Values of shear modulus, longitudinal speed of sound and formation energy across crystals that contain aluminium

For 9 crystals that contain aluminium, the shear modulus, longitudinal speed of sound and formation energy were calculated with PET-MAD-S 1.6 using UPET 0.3.1 and are given below. The mean atomic mass is not a calculated result but follows from the chemical formula.

<table>
<tr><th>crystal</th><th>shear modulus (GPa)</th><th>mean atomic mass (u)</th><th>longitudinal speed of sound (km/s)</th><th>formation energy (eV/atom)</th></tr>
<tr><td>Al2GaCd3Sb3Te3 (Cm)</td><td>20.3</td><td>101</td><td>3.67</td><td>-0.395</td></tr>
<tr><td>Ta3Al5 (Pmmm)</td><td>87.6</td><td>85</td><td>5.38</td><td>-0.284</td></tr>
<tr><td>AlRuWC (P-6m2)</td><td>104.0</td><td>81</td><td>5.89</td><td>0.022</td></tr>
<tr><td>Ta2Al5Cu (P4/mmm)</td><td>110.9</td><td>70</td><td>6.13</td><td>-0.259</td></tr>
<tr><td>AlCu2Ag (P-3m1)</td><td>48.1</td><td>65</td><td>4.77</td><td>-0.002</td></tr>
<tr><td>Al5In2Sb3AsP3 (Cm)</td><td>32.6</td><td>64</td><td>5.01</td><td>-0.403</td></tr>
<tr><td>ScAlIn2N4 (Cm)</td><td>63.2</td><td>45</td><td>6.67</td><td>-0.876</td></tr>
<tr><td>YSc3Al2N6 (Pm)</td><td>95.9</td><td>30</td><td>7.90</td><td>-1.772</td></tr>
<tr><td>Al6PN5 (P3m1)</td><td>90.9</td><td>22</td><td>9.56</td><td>-1.336</td></tr>
</table>

Among these crystals, the shear modulus of Ta2Al5Cu is highest, at 110.9 GPa. That of Al2GaCd3Sb3Te3 is lowest, at 20.3 GPa. A higher longitudinal speed of sound mostly goes with a higher shear modulus.

The trend does not hold for Al6PN5 and Ta2Al5Cu. Although the longitudinal speed of sound of Al6PN5 is higher (9.56 km/s versus 6.13 km/s), its shear modulus, 90.9 GPa, is lower than that of Ta2Al5Cu, 110.9 GPa. Likewise, ScAlIn2N4 combines a higher longitudinal speed of sound than AlRuWC (6.67 km/s vs. 5.89 km/s) with a lower shear modulus (63.2 GPa vs. 104.0 GPa).